For 10 crystals of space group P6_3mc, the band gaps were calculated with MS2 using VASP. The results are given below. All structures were relaxed with PBEsol before these calculations. The mean atomic mass is derived from the formula of each crystal and is not a calculated quantity.

```
crystal  band gap (eV)  mean atomic mass (u)
CdS                1.5                 72.23
TiSiO4             4.5                 23.32
CaGe2              0.0                 61.78
MoN                0.0                 54.98
TaC                0.0                 96.48
HfSiC2             1.2                 57.65
ZnS                2.6                 48.72
SiGeO4             4.7                 27.45
SnSiO4             3.4                 35.13
TiSiC2             1.3                 24.99
```

In most cases, a higher mean atomic mass goes with a smaller band gap. The tendency does not hold for CdS and MoN. Although CdS has the higher mean atomic mass, 72.23 u compared with 54.98 u, its band gap of 1.5 eV is larger than the 0.0 eV of MoN. The 3 crystals that contain oxygen have a mean band gap of 4.2 eV, the others one of 0.9 eV.